For 13 crystals that contain aluminium, we calculated formation energies with PBE in Quantum ESPRESSO. The results are in the table. The mean atomic mass is not a calculated result. It follows from the formula.

```
crystal         structure  mean atomic mass (u)  formation energy (eV/atom)
TiAl2Co4W          P4/mmm                  65.2                      -0.299
Al4B2P5N               P1                  24.9                      -0.497
ScAl5N6               R32                  22.0                      -1.322
Al2NiW            Heusler                  74.1                      -0.008
AlCu5                P2/m                  57.5                      -0.089
Al4Fe2CoRh         P4/mmm                  47.7                      -0.561
Al2BP2N              P3m1                  23.5                      -0.481
Al2GaIn4Sb7           R3m                 102.5                      -0.122
Al2GaIn4As7           R3m                  79.1                      -0.299
Al3In3WO12             R3                  42.2                      -2.127
La3Al2GaO9          P-3m1                  45.6                      -3.041
Al5Ga3SbP7             Cm                  42.7                      -0.463
Al2Au        antifluorite                  83.6                      -0.431
```

- In most cases, the crystal with the higher formation energy also has the higher mean atomic mass.
- The trend fails for AlCu5 and Al2Au. AlCu5 has the higher formation energy of the two, -0.089 eV/atom against -0.431 eV/atom. Still, its mean atomic mass is lower, at 57.5 u against 83.6 u.
- In formation energy, La3Al2GaO9 sits at the bottom with -3.041 eV/atom. Al2NiW sits at the top with -0.008 eV/atom.

These results say nothing about whether all the crystals can be made. Some exist only in calculations.